This table covers 16 films with (11-20) faces. It gives their minimum direct gap and electron affinity, calculated with PBEsol+D3(BJ). The program was GPAW 26.7.0. The crystal structures were relaxed beforehand with a different method, r2SCAN.

```
crystal           crystal structure    film  minimum direct gap (eV)  electron affinity (eV)
ZnCdSe2(11-20)                 P3m1  10.3 Å                     1.50                    4.22
Zn2TeSe(11-20)                 P3m1   6.3 Å                     2.11                    3.58
GePb2C(11-20)                   R3m   4.0 Å                     0.53                    3.99
In2SbAs(11-20)                  R3m   8.9 Å                     0.71                    4.05
AlInSbP(11-20)                  R3m   8.5 Å                     1.18                    3.88
Al2InP3(11-20)                 P3m1   6.0 Å                     0.57                    4.87
Cs3BrCl2(11-20)               P-3m1   9.9 Å                     3.92                    1.33
AlBN2(11-20)                   P3m1   4.3 Å                     2.01                    3.09
Zn3SeS2(11-20)                 P3m1   7.7 Å                     2.22                    3.72
MgBeSe2(11-20)                 P3m1   9.7 Å                     2.86                    2.96
CdSe(11-20)                wurtzite   8.6 Å                     1.57                    4.31
ZnBeCdSe3(11-20)               P3m1   5.9 Å                     2.00                    3.84
ZnHgTeSe(11-20)                P3m1  12.9 Å                     0.69                    4.62
MgHg2Te2S(11-20)               P3m1   6.7 Å                     1.11                    4.26
GaInSbP(11-20)                 P3m1   8.4 Å                     1.02                    3.92
InAs(11-20)                wurtzite   8.6 Å                     1.06                    4.07
```

The minimum direct gap ranges from 0.53 eV for GePb2C(11-20) to 3.92 eV for Cs3BrCl2(11-20). As a rule, the electron affinity is smaller where the minimum direct gap is larger. The rule is not strict. Compare CdSe(11-20) and GePb2C(11-20). The minimum direct gap of CdSe(11-20) is larger: 1.57 eV against 0.53 eV. But its electron affinity is larger: 4.31 eV against 3.99 eV. For the 5 crystals that contain indium, the minimum direct gap averages 0.91 eV. The remaining crystals average 1.87 eV.